Density and volume per atom in a set of crystals of space group R-3m that contain selenium

Below are density and volume per atom for 10 crystals of space group R-3m that contain selenium. They come from calculations with PBEsol, carried out in SIESTA.

\begin{tabular}{lrr}
\hline
crystal & density (g/cm³) & volume per atom (Å³) \\
\hline
MgZnSe2 & 5.22 & 19.68 \\
Ge4SnSe3S2 & 5.35 & 22.03 \\
Cd4Te3Se & 7.28 & 25.99 \\
Pb4Te3Se & 8.22 & 32.58 \\
CdSnSe2 & 6.53 & 24.75 \\
Pb2SeS & 7.92 & 27.55 \\
Zn2TeSe & 6.71 & 20.88 \\
SnPbSe2 & 7.23 & 27.77 \\
GeBi2Te2Se2 & 7.59 & 28.25 \\
Ge5Se3S2 & 5.21 & 21.18 \\
\hline
\end{tabular}

There is a tendency for density and volume per atom to go up together, with some exceptions. Zn2TeSe and Ge4SnSe3S2 go against this tendency. Zn2TeSe has the higher density (6.71 g/cm³ against 5.35 g/cm³), yet its volume per atom is smaller (20.88 Å³ against 22.03 Å³). To get the density in g/cm³, take the mean atomic mass in u, divide it by the volume per atom in Å³, and multiply by 1.6605. Taking the 3 crystals that contain lead separately, their mean volume per atom comes to 29.30 Å³, while the others average 23.25 Å³.